## Calculated band gaps for crystals of space group P-3m1 that contain sulfur

The following table gives calculated band gaps for 18 crystals of space group P-3m1 that contain sulfur. The calculations used optB88-vdW and were carried out with CP2K 2026.2. The mean atomic mass is not a calculated result. It follows directly from the chemical formula.

```
crystal   mean atomic mass (u)  band gap (eV)
Hf3Se2S4                 91.29           0.28
MoSeS                    68.99           0.00
TiSnS4                   49.14           0.34
Hf5Se8S2                105.89           0.53
TaNbS4                   67.02           0.00
PtSeS                   102.04           0.00
PtMoS4                   69.88           0.00
TaWS4                    82.17           0.00
ZrHf2S6                  71.17           0.89
Ge3Se2S4                 56.01           0.00
GaInS2                   62.17           0.63
ZrSeS                    67.42           0.57
TaSnS4                   71.32           0.00
K3NaS2O8                 23.74           5.54
WMoS4                    68.01           0.87
W2Se3S                  106.11           0.72
Mo2Se3S                  76.81           0.58
SbS                      76.91           0.00
```

No systematic connection between the band gap and the mean atomic mass is apparent in these data.